# Crystals of space group Imm2, with calculated volume per atom and band gap

Values of volume per atom and band gap for 12 crystals of space group Imm2. They were calculated in CP2K with LDA.

```
crystal      volume per atom (Å³)  band gap (eV)
In5Sb3As2                  31.178          0.000
Sc2Al2GaSb5                30.193          0.721
In3AsP2                    25.772          0.165
CdHg2S3                    24.648          0.000
AlGa2In2As5                24.301          0.196
Ga2InAs3                   23.907          0.000
Al5SbAs2P2                 22.452          0.962
CsK3Ag4O4                  21.773          1.476
Sc2Al2GaP5                 21.650          1.043
Al3AsP2                    20.743          1.386
Ga3AsP2                    20.502          1.257
ZnCdSn2O4                  15.972          0.759
```

For Al3AsP2 1.386 eV, Ga3AsP2 1.257 eV, In3AsP2 0.165 eV, only one element differs, going down its group. Each step lowers the band gap. Volume per atom and band gap tend to move in opposite directions. Where the volume per atom is larger, the band gap is mostly smaller. Compare Sc2Al2GaSb5 with Ga2InAs3. Sc2Al2GaSb5 has the larger volume per atom (30.193 Å³ against 23.907 Å³), but its band gap is larger (0.721 eV against 0.000 eV). Mean band gap: 0.090 eV for the 4 crystals that contain indium, 0.950 eV for the rest.